For 10 crystals that contain silver, the shear modulus, bulk modulus and density were calculated with PET-MAD-S 1.6, using UPET 0.3.1, and are listed below.

<table>
<tr><th>crystal</th><th>structure</th><th>shear modulus (GPa)</th><th>bulk modulus (GPa)</th><th>density (g/cm³)</th></tr>
<tr><td>NaCuAg2I4</td><td>P-42m</td><td>4.4</td><td>25.2</td><td>4.8</td></tr>
<tr><td>KCuAgI3</td><td>Pmm2</td><td>7.3</td><td>24.2</td><td>4.9</td></tr>
<tr><td>Ca3Ag3As2P</td><td>P-62m</td><td>39.8</td><td>64.2</td><td>5.5</td></tr>
<tr><td>CuAg3I4</td><td>P-43m</td><td>6.4</td><td>31.3</td><td>5.6</td></tr>
<tr><td>Cu3AgHg2Sn2Te8</td><td>C2</td><td>16.3</td><td>45.6</td><td>6.5</td></tr>
<tr><td>AlCuAg</td><td>Imma</td><td>34.8</td><td>98.3</td><td>7.1</td></tr>
<tr><td>MgCd2Ag3</td><td>P-3m1</td><td>18.5</td><td>71.0</td><td>8.6</td></tr>
<tr><td>Cu2AgSn</td><td>Pm</td><td>29.3</td><td>100.0</td><td>9.3</td></tr>
<tr><td>CdAg5Sn2</td><td>Pmm2</td><td>19.2</td><td>74.3</td><td>9.5</td></tr>
<tr><td>Cu3Ag3Au2</td><td>P4mm</td><td>38.1</td><td>109.8</td><td>12.3</td></tr>
</table>

Crystals with a higher density tend to have a higher bulk modulus. KCuAgI3 and NaCuAg2I4 depart from this tendency. The density of KCuAgI3 is higher (4.9 g/cm³ against 4.8 g/cm³), but its bulk modulus is lower (24.2 GPa against 25.2 GPa). The mean density is 5.1 g/cm³ among the 3 crystals that contain iodine and 8.4 g/cm³ among the others.